We calculate the mean nearest-neighbour distance, net spin moment per atom and density of states near the Fermi level of 11 films with (110) faces. We use PBE and run the calculations in VASP 6.6.1. The table below shows the results.

| crystal | crystal structure | film | mean nearest-neighbour distance (Å) | net moment per atom (μB) | DOS within 0.2 eV of the Fermi level (states/eV per atom) |
|---|---|---|---|---|---|
| Ni(110) | fcc | 3.7 Å | 2.35 | 0.8 | 1.79 |
| AlCoNi(110) | half-Heusler | 3.9 Å | 2.33 | 0.6 | 1.28 |
| Co(110) | fcc | 11.2 Å | 2.41 | 1.7 | 1.21 |
| FeNi(110) | P4mm | 5.3 Å | 2.47 | 1.8 | 1.17 |
| Fe2CoNi(110) | P4/mmm | 6.2 Å | 2.41 | 2.0 | 0.96 |
| ZnFeNi2(110) | – | 8 Å, Fe at the surface | 2.47 | 1.0 | 0.71 |
| TiGaCo2(110) | – | 8 Å, Ga at the surface | 2.47 | 0.2 | 0.70 |
| Al2FeNi3(110) | – | 12 Å, Fe at the surface | 2.47 | 0.6 | 0.68 |
| CoSi(110) | CsCl type | 5.9 Å | 2.37 | 0.0 | 0.66 |
| VNiSi(110) | half-Heusler | 7.8 Å | 2.32 | 0.0 | 0.61 |
| Al2CoPt(110) | P4/mmm | 8.5 Å | 2.49 | 0.0 | 0.46 |

- The net spin moment per atom and the density of states near the Fermi level tend to rise together. A larger net spin moment per atom usually goes with a higher density of states near the Fermi level.
- Ni(110) has a net spin moment per atom of 0.8 μB and a density of states near the Fermi level of 1.79 states/eV per atom. Fe2CoNi(110) has a larger net spin moment per atom, 2.0 μB. Its density of states near the Fermi level, 0.96 states/eV per atom, is nonetheless lower. This pair goes against the trend.
- Group the crystals. Those that contain iron (4 of them) average 1.4 μB in net spin moment per atom. The remaining ones average 0.5 μB.